Table of electron affinity, band gap and ionisation energy, films that contain bromine

Below are 12 films that contain bromine. For each, electron affinity, band gap and ionisation energy were calculated with HSE06@PBE, using GPAW. Before these calculations, the structures had been relaxed with PBEsol.

```
crystal          crystal structure    film  electron affinity (eV)  band gap (eV)  ionisation energy (eV)
Cs2BrClO6(010)                  Cm   9.6 Å                    1.75          5.790                   7.536
LiBr(001)                rock salt   8.1 Å                    1.36          6.008                   7.365
NaBr(001)                rock salt   5.9 Å                    1.87          5.490                   7.361
YTlBr4(010)                   Cmmm  15.7 Å                    2.98          4.006                   6.990
Li5BrCl4(010)                 Immm   7.7 Å                    1.05          5.890                   6.937
NaAgBrCl(11-20)                R3m   8.1 Å                    2.89          3.739                   6.633
PbBrF(100)                  P4/nmm   6.2 Å                    3.00          3.513                   6.513
CsKBr2(11-20)                P-3m1   7.1 Å                    1.35          4.936                   6.283
AgBi2S3Br(010)              P2_1/m   6.0 Å                    4.49          1.737                   6.229
Cs2BrCl(11-20)                R-3m   7.5 Å                    1.26          4.860                   6.125
TlBr(110)                rock salt   9.3 Å                    2.51          3.429                   5.940
In2PBr(100)                 Pmn2_1   8.3 Å                    4.22          0.992                   5.216
```

LiBr(001) has the largest band gap in the table, 6.008 eV. The smallest band gap belongs to In2PBr(100), with 0.992 eV. A larger band gap mostly goes with a smaller electron affinity. Compare Cs2BrClO6(010) and Cs2BrCl(11-20). For Cs2BrClO6(010), the band gap is 5.790 eV, for Cs2BrCl(11-20) it is 4.860 eV. So the band gap of Cs2BrClO6(010) is larger. But the electron affinity of Cs2BrClO6(010), 1.75 eV, is larger than that of Cs2BrCl(11-20), 1.26 eV. YTlBr4(010) and TlBr(110) likewise do not follow the tendency. For YTlBr4(010), the band gap is 4.006 eV. For TlBr(110), it is 3.429 eV. The electron affinity is 2.98 eV for YTlBr4(010) and 2.51 eV for TlBr(110). So YTlBr4(010) has the larger band gap, but its electron affinity is larger.